**Table: net spin moments per atom of crystals of space group Fd-3m**

Using FLEUR at the LDA level, we calculated the net spin moments per atom of 7 crystals of space group Fd-3m. The values are listed below. Structural relaxation was done beforehand, with PBEsol. The mean atomic mass is determined by the formula and does not depend on the calculations.

```
crystal  net moment per atom (μB)  mean atomic mass (u)
Co                           1.64                    59
FeNi                         1.43                    57
CoNi                         1.10                    59
Fe3O4                        0.86                    33
TiCrN2                       0.44                    32
Co3O4                        0.42                    34
V3O4                         0.41                    31
```

If the crystals are compared in pairs, the one with the higher mean atomic mass usually also has the larger net spin moment per atom. CoNi and FeNi go against this tendency. The mean atomic mass is higher for CoNi (59 u) than for FeNi (57 u), whereas the net spin moment per atom of CoNi, 1.10 μB, is smaller than that of FeNi, 1.43 μB. Of the crystals in the table, Co has the largest net spin moment per atom (1.64 μB) and V3O4 the smallest net spin moment per atom (0.41 μB).